## Results for crystals that contain nitrogen: Poisson's ratio, formation energy, elastic constant C12 and shear modulus

The Poisson's ratio, formation energy, elastic constant C12 and shear modulus of 8 crystals that contain nitrogen were computed in UPET at the PET-OMat-S level and are listed here.

```
crystal,structure,Poisson's ratio,formation energy (eV/atom),C12 (GPa),shear modulus (GPa)
Y4TaN5,I4,0.19,-1.64,87.3,116
ZrHf2CN2,I4mm,0.24,-1.58,174.0,155
Al2GaBN4,I-42m,0.22,-1.02,151.4,145
TaNbN2,P4/mmm,0.39,-0.90,331.9,64
B2PN,R3m,0.16,-0.30,83.3,186
GaFe3N,Pm-3m,0.18,-0.19,53.6,115
Co3PbN,Pm-3m,0.30,0.19,104.3,65
Fe2N3,P-3m1,0.35,0.25,223.2,101
```

- The elastic constant C12 and the Poisson's ratio mostly rise together across the table.
- ZrHf2CN2 and Co3PbN run against this tendency: ZrHf2CN2 has the higher elastic constant C12 (174.0 GPa against 104.3 GPa), yet its Poisson's ratio is lower, 0.24 against 0.30.
- TaNbN2 has the highest elastic constant C12, 331.9 GPa, while GaFe3N has the lowest, 53.6 GPa.